Using GPAW at the HSE06@PBE level, I obtained the band gaps of 10 crystals that contain silicon, as listed below. All structures were first relaxed with PBEsol, and I used them as they were. The column of mean atomic mass needs no calculation, since the formula determines it.

| crystal | structure | band gap (eV) | mean atomic mass (u) |
|---|---|---|---|
| SiO2 | C2/c | 7.496 | 20 |
| Si6GeSnO16 | Immm | 5.629 | 26 |
| HfSi2SnO8 | Pmmm | 3.885 | 40 |
| Zr2Si2GeSnN8 | Pm | 2.678 | 39 |
| Si3Ge2PbC6 | P31m | 2.644 | 42 |
| HfSiGePbO8 | Imm2 | 2.409 | 51 |
| SiC | zinc blende | 2.258 | 20 |
| Cs2SiI3Cl3 | R3m | 1.929 | 87 |
| Si2PbC3 | P3m1 | 1.193 | 50 |
| Si3Ge5Sn2 | C2 | 1.005 | 68 |

I find the largest band gap for SiO2 (7.496 eV) and the smallest for Si3Ge5Sn2 (1.005 eV). In most cases, the crystal with the larger band gap has the lower mean atomic mass. The tendency does not hold for HfSi2SnO8 and SiC: although the band gap of HfSi2SnO8 (3.885 eV) is larger than that of SiC (2.258 eV), the mean atomic mass of HfSi2SnO8 (40 u) is higher than that of SiC (20 u). I average the band gap separately: 4.855 eV for the 4 crystals that contain oxygen, and 1.951 eV for the rest.